**Computed values of change in volume per atom, substitution energy and distance to the site's neighbours across aluminium-doped crystals**

This section reports calculated change in volume per atom, substitution energy and distance to the site's neighbours for 6 aluminium-doped crystals. All values were obtained with PET-OMAD-S as implemented in UPET.

| crystal | crystal structure | defect | change in volume (%) | substitution energy (eV) | mean distance to neighbours (Å) |
|---|---|---|---|---|---|
| Si | Ia-3 | Al-doped, cell of 32 atoms | 0.399 | 0.4 | 2.460 |
| CoNi2Si6 | Immm | Al-doped, cell of 36 atoms | 0.382 | -0.2 | 2.378 |
| TiTaSi4 | Amm2 | Al-doped, cell of 30 atoms | 0.367 | 0.0 | 2.622 |
| Si5Sn | P3m1 | Al-doped, cell of 36 atoms | 0.313 | 0.4 | 2.571 |
| GaCuSe2 | I-42d | Al-doped, cell of 32 atoms | -0.115 | -0.6 | 2.413 |
| In2CdO4 | spinel | Al-doped, cell of 28 atoms | -3.342 | -3.2 | 1.972 |

In general, the distance to the site's neighbours is larger where the substitution energy is higher, with some exceptions. Not every pair follows the trend, however. Al-doped Si has a higher substitution energy than Al-doped TiTaSi4, with 0.4 eV compared with 0.0 eV, but its distance to the site's neighbours of 2.460 Å is smaller than the 2.622 Å of Al-doped TiTaSi4. The defects are neutral, and each energy is referenced to the pure elements as the source or sink of the exchanged atoms.